## Results for sheets that contain sulfur: layer spacing, energy above the bulk and mean nearest-neighbour distance

We calculated the layer spacing, energy above the bulk and mean nearest-neighbour distance of 10 sheets that contain sulfur with PET-OMAD-S+D3(BJ), using UPET, and collect the values below.

```
crystal        form  layer spacing (Å)  energy above the bulk (J/m²)  mean nearest-neighbour distance (Å)
MoSeS      4 layers              6.006                         0.947                                2.422
WS2        2 layers              5.905                         0.947                                2.390
WMo2S6     4 layers              5.818                         0.932                                2.382
ZrPtSe2S2  2 layers              5.655                         0.791                                2.465
ZrHf2S6    2 layers              5.569                         0.701                                2.519
HfSnSe2S2  2 layers              5.787                         0.605                                2.577
Sb4SeS5    2 layers              8.949                         0.600                                2.683
BiSbS3     2 layers              8.912                         0.563                                2.685
In2S3      2 layers              8.679                         0.537                                2.555
In3Se2S    2 layers              8.002                         0.496                                2.569
```

The table shows a tendency for the mean nearest-neighbour distance to drop as the energy above the bulk rises. HfSnSe2S2 and In2S3 go against this tendency. HfSnSe2S2 has the higher energy above the bulk (0.605 J/m² against 0.537 J/m²), yet its mean nearest-neighbour distance, 2.577 Å, is larger than that of In2S3, 2.555 Å.

A further exception is Sb4SeS5: its energy above the bulk of 0.600 J/m² is higher than the 0.496 J/m² of In3Se2S, yet its mean nearest-neighbour distance (2.683 Å) is larger than that of In3Se2S (2.569 Å). No crystal in the table exceeds the mean nearest-neighbour distance of BiSbS3, and none falls below that of WMo2S6.